For 6 crystals of three elements, the mean nearest-neighbour distance and density were calculated at the PBEsol level in VASP. The results are tabulated below.

```
crystal	structure	mean nearest-neighbour distance (Å)	density (g/cm³)
BeHg3Te4	P-43m	2.5980	7.511
Si7SnC8	Cm	1.8934	3.898
TaNb5C6	Pmm2	2.2545	8.760
W3MoSi8	C2/m	2.5928	9.035
Ti4Si3Ge	Pmmm	2.6015	4.986
MnFe3Pt2	P4/mmm	2.5956	13.018
```

No clear relation between the density and the mean nearest-neighbour distance was found in this table. A mean density of 5.973 g/cm³ was found for the 3 crystals that contain silicon, compared with 9.763 g/cm³ for the remainder. The density ranged from 3.898 g/cm³ for Si7SnC8 to 13.018 g/cm³ for MnFe3Pt2.